**Surface energy and mean nearest-neighbour distance in a set of films with (100) faces that contain oxygen**

To get a feel for how such data can be read, we start from a table of 7 films with (100) faces that contain oxygen. Their surface energy and mean nearest-neighbour distance were calculated with rigid-ion Morse in LAMMPS 22 Jul 2025.

```
crystal         crystal structure    film  surface energy (J/m²)  mean nearest-neighbour distance (Å)
Li2GeO3(100)               Cmc2_1   9.6 Å                    0.7                               1.7792
ZnSnO3(100)                  C2/m  18.9 Å                    1.0                               1.9621
Mg2ZnO3(100)                 C2/m  12.8 Å                    1.1                               2.0973
MgZn5O6(100)                   C2   9.7 Å                    1.3                               1.9313
Sr2ZrTiO6(100)               I4/m  11.4 Å                    1.7                               2.0672
Mg2SnO4(100)                 Pbam  10.4 Å                    1.7                               1.9967
SnSiO4(100)                Pmn2_1   4.5 Å                    2.1                               1.7011
```

It is worth checking whether the surface energy and the mean nearest-neighbour distance are related, but in this table there is no clear connection between them. If we sort the table by surface energy, SnSiO4(100) comes out on top with 2.1 J/m², and Li2GeO3(100) sits at the bottom with 0.7 J/m².